# Computed shear modulus and volume per atom of selected crystals that contain phosphorus

The following values of the shear modulus and volume per atom refer to 18 crystals that contain phosphorus and were obtained from PBEsol calculations performed with GPAW. The mean atomic mass in the table is not a result of the calculations but follows directly from the chemical formula.

```
crystal               mean atomic mass (u)  shear modulus (GPa)  volume per atom (Å³)
VFeP (half-Heusler)                  45.92                117.5                12.399
Al3PN2 (I-4m2)                       23.32                 70.3                13.241
ZrCoP (half-Heusler)                 60.38                 91.1                14.941
Al2PN (R3m)                          24.74                 43.2                15.035
TaNbP2 (Imm2)                        83.95                119.6                15.524
Ta2AsP (Imm2)                       116.95                113.5                16.289
TaAsP (C2/m)                         95.62                107.3                16.739
FePI (Pmn2_1)                        71.24                 68.3                17.665
YZnAgP2 (P3m1)                       64.82                 41.5                18.669
Al2AsP (Pmn2_1)                      39.96                 42.4                21.700
Al2InP3 (Imm2)                       43.62                 40.8                21.949
Al5As4P (Imm2)                       46.56                 40.5                22.448
Al4SbAsP2 (Pmm2)                     45.82                 38.9                23.046
InCuSn2P4 (I-4)                      67.46                 37.7                23.067
ZnSnAsP (P3m1)                       72.50                 31.5                23.558
AlIn3P4 (P-43m)                      61.92                 35.2                23.960
AlTlAsP (P3m1)                       84.31                 29.6                24.828
AlIn4As3P2 (C2)                      77.30                 31.5                25.755
```

In general, a larger volume per atom goes together with a lower shear modulus in this set, although the relation is not strict. One departure from this pattern concerns TaNbP2 and Al3PN2. The volume per atom of TaNbP2 is larger (15.524 Å³ against 13.241 Å³), while its shear modulus is higher (119.6 GPa against 70.3 GPa). The 3 crystals that contain tantalum have a mean shear modulus of 113.5 GPa, against 50.7 GPa for the remaining entries.